Using LAMMPS at the Stillinger-Weber level, we calculated the density and volume per atom of 7 crystals of space group P-4m2. The table summarizes the results. Unlike the other columns, the mean atomic mass comes directly from the formula, not from the calculations.

```
crystal	density (g/cm³)	mean atomic mass (u)	volume per atom (Å³)
Zn3CdSe4	5.415	78.05	23.9
Zn6Te5S	5.476	88.53	26.8
Hg6Te5S	8.076	156.13	32.1
Cd3HgTe4	6.416	131.03	33.9
Cd6Te5S	5.754	112.04	32.3
Zn6Te3SeS2	5.148	76.51	24.7
Cd4TeSeS2	5.412	90.04	27.6
```

A higher mean atomic mass mostly goes with a larger volume per atom. Zn3CdSe4 departs from this trend: its mean atomic mass of 78.05 u exceeds the 76.51 u of Zn6Te3SeS2, yet its volume per atom of 23.9 Å³ is smaller than the 24.7 Å³ of Zn6Te3SeS2. Going down the group for the varied element, the volume per atom changes direction along the way (Zn6Te5S 26.8 Å³, Cd6Te5S 32.3 Å³, Hg6Te5S 32.1 Å³). Cd3HgTe4 has the largest volume per atom in the table at 33.9 Å³, while Zn3CdSe4 has the smallest at 23.9 Å³.